**Results for crystals of space group Fmm2 that contain selenium: lattice parameter c and volume per atom**

We calculated the lattice parameter c and volume per atom of 8 crystals of space group Fmm2 that contain selenium with PET-OMat-S+D3(BJ). The runs were done in UPET 0.3.1. The table below collects the results. The mean atomic mass follows from the composition. It is not an output of the calculations.

\begin{tabular}{lrrr}
\hline
crystal & c (Å) & mean atomic mass (u) & volume per atom (Å³) \\
\hline
Cu2WSe2S2 & 10.13 & 76.1 & 21.386 \\
MgZn3Se2S2 & 11.15 & 55.3 & 21.742 \\
Mg3ZnSe2S2 & 11.39 & 45.0 & 23.238 \\
Mg2Hg2SeS3 & 11.46 & 78.1 & 24.830 \\
Zn2Cd2SeS3 & 11.50 & 66.3 & 22.967 \\
Mg2Hg2Se3S & 11.74 & 89.8 & 26.638 \\
Zn2Cd2Se3S & 11.76 & 78.1 & 24.653 \\
Zn4BeCdHg2Te4Se4 & 11.84 & 100.7 & 26.723 \\
\hline
\end{tabular}

We observe a positive trend between the volume per atom and the lattice parameter c. Exceptions may occur. Mg3ZnSe2S2 and Zn2Cd2SeS3 run against this trend. Mg3ZnSe2S2 has the larger volume per atom (23.238 Å³ against 22.967 Å³). Yet its lattice parameter c is smaller (11.39 Å against 11.50 Å).

Zn4BeCdHg2Te4Se4 has the largest lattice parameter c in the table, at 11.84 Å. Cu2WSe2S2 has the smallest, at 10.13 Å. Averaged over the 3 crystals that contain cadmium, the lattice parameter c is 11.70 Å. The other crystals give a mean of 11.17 Å.